**Calculated lattice parameter b, band gap and volume per atom for crystals of space group P2_1/m that contain tin**

The table below lists the lattice parameter b, band gap and volume per atom of 15 crystals of space group P2_1/m that contain tin, calculated with PBEsol in the unnamed code.

```
crystal   b (Å)  band gap (eV)  volume per atom (Å³)
GeSnO4    3.868          1.292                 12.18
SiGeSnN4  3.123          1.749                 13.00
Ge2SnN4   3.190          1.134                 13.74
TiSnO3    3.675          2.024                 14.15
SiSn2N4   3.234          1.075                 14.41
GeSn2N4   3.310          0.533                 15.16
CuAg2Sn   4.569          0.000                 16.78
HfSnS4    3.726          0.161                 20.30
SiSn2C    3.853          0.000                 21.03
AuSn      3.659          0.000                 21.49
Si3Sn     3.902          0.000                 22.92
GeSn2P4   3.994          0.000                 26.70
SiGeSn2   4.281          0.000                 27.70
GeSn2As4  4.155          0.000                 29.62
SiSn2Pb   4.448          0.000                 32.16
```

There is a general tendency for the volume per atom to fall as the band gap rises, though not in every case. TiSnO3 and GeSnO4 go against this. The band gap of TiSnO3 is larger (2.024 eV against 1.292 eV), but its volume per atom is larger than that of GeSnO4 (14.15 Å³ against 12.18 Å³). With PBEsol, the calculated band gaps tend to come out smaller than the measured values.